### Point defects in crystals that contain aluminium: maximum shift of a host atom, outward shift of the neighbours, density of states near the Fermi level and defect formation energy

Here are calculated maximum shift of a host atom, outward shift of the neighbours, density of states near the Fermi level and defect formation energy for 7 point defects in crystals that contain aluminium. The calculations were done with r2SCAN+D3(BJ)-ATM in the unnamed plane-wave code.

| crystal | crystal structure | defect | max. shift of a host atom (Å) | mean outward shift of neighbours (Å) | DOS within 0.4 eV of the Fermi level (states/eV per atom) | defect formation energy (eV) |
|---|---|---|---|---|---|---|
| La2Al2I | P6_3/mmc | La vacancy, cell of 39 atoms | 0.04 | 0.007 | 0.446 | 2.97 |
| AlAg | R-3m | Ag vacancy, cell of 31 atoms | 0.05 | −0.037 | 0.307 | 0.69 |
| ZrAl3 | I4/mmm | Al vacancy (site 3 of 3), cell of 39 atoms | 0.05 | −0.009 | 0.279 | 2.01 |
| TiTaAlC | P6_3mc | Ti vacancy, cell of 31 atoms | 0.08 | 0.074 | 0.334 | 5.20 |
| ThAl2Au2 | P4/nmm | Au-on-Th antisite, cell of 30 atoms | 0.11 | 0.012 | 0.401 | 4.05 |
| AlCu3 | Fm-3m | Cu vacancy (next to 4 Al and 4 Cu), cell of 31 atoms | 0.14 | −0.098 | 0.270 | 0.56 |
| Al8Mo3 | C2/m | Mo vacancy (12-fold site), cell of 32 atoms | 0.15 | −0.020 | 0.209 | 1.07 |

On the whole, defect formation energy rises with density of states near the Fermi level in this table, with some exceptions. One case against the trend: for the La vacancy in La2Al2I the density of states near the Fermi level is 0.446 states/eV per atom and the defect formation energy is 2.97 eV, for the Ti vacancy in TiTaAlC the density of states near the Fermi level is 0.334 states/eV per atom and the defect formation energy is 5.20 eV. The higher density of states near the Fermi level here comes with the lower defect formation energy. Of all entries, the La vacancy in La2Al2I has the highest density of states near the Fermi level, at 0.446 states/eV per atom, and the Mo vacancy in Al8Mo3 has the lowest, at 0.209 states/eV per atom.

For the defects, I used the neutral state and the pure elements as the source and sink of atoms.